### Calculated formation energy, density and mean nearest-neighbour distance, crystals of space group Cm that contain sulfur

Runs in VASP 6.6.1 with PBEsol gave the formation energy, density and mean nearest-neighbour distance of the 11 crystals of space group Cm that contain sulfur listed in the table. Unlike the other columns, the mean atomic mass followed directly from the formula.

```
crystal	formation energy (eV/atom)	density (g/cm³)	mean atomic mass (u)	mean nearest-neighbour distance (Å)
Mg5TeSeS3	-1.26	3.6	42.4	2.5651
Mg2Cd2SeS3	-0.97	3.8	56.1	2.4821
TiSn3Se2S6	-0.58	4.5	62.9	2.5039
ZnCd7S8	-0.63	4.8	69.3	2.4723
Ge4TeSe2S5	-0.16	4.9	61.4	2.4561
ZnCd5SeS5	-0.63	4.9	72.2	2.4680
ZrSnPb2S6	-0.68	5.1	81.7	2.4793
ZnCd3TeSe2S	-0.53	5.5	90.0	2.4940
Sn2TeS	-0.36	6.1	99.3	2.9432
Cd3Hg3Te3SeS2	-0.27	6.7	122.1	2.6197
ZrPtTe2S2	-0.75	7.1	100.9	2.5141
```

A higher density tended to go with a higher mean atomic mass in this table. Ge4TeSe2S5 and ZnCd7S8 were one exception. Although Ge4TeSe2S5 had the higher density (4.9 g/cm³, against 4.8 g/cm³ for ZnCd7S8), its mean atomic mass of 61.4 u was lower than the 69.3 u of ZnCd7S8.